Here we collect the band gaps of 6 crystals of space group P4mm. The values come from calculations with rVV10, run in VASP. Before these calculations, the structures were relaxed with a different method, PBE. The mean atomic mass comes from the chemical formula, not from the calculations.

| crystal | mean atomic mass (u) | band gap (eV) |
|---|---|---|
| Mn3Co3Pt2 | 91.47 | 0.00 |
| Ni3PtSi2Ge2 | 71.57 | 0.00 |
| La2BiClF2 | 93.37 | 0.18 |
| La2SbClF2 | 78.84 | 0.20 |
| La2AsClF2 | 71.03 | 0.28 |
| PbTiO3 | 60.61 | 1.90 |

The series La2AsClF2 0.28 eV, La2SbClF2 0.20 eV, La2BiClF2 0.18 eV changes one element down a group. Its band gap goes down at each step. The mean atomic mass tends to fall as the band gap rises. When the band gap is larger, the mean atomic mass is mostly lower. La2BiClF2 and Ni3PtSi2Ge2 break the pattern. The band gap is 0.18 eV for La2BiClF2 and 0.00 eV for Ni3PtSi2Ge2. The mean atomic mass is 93.37 u for La2BiClF2 and 71.57 u for Ni3PtSi2Ge2, so that of La2BiClF2 is higher.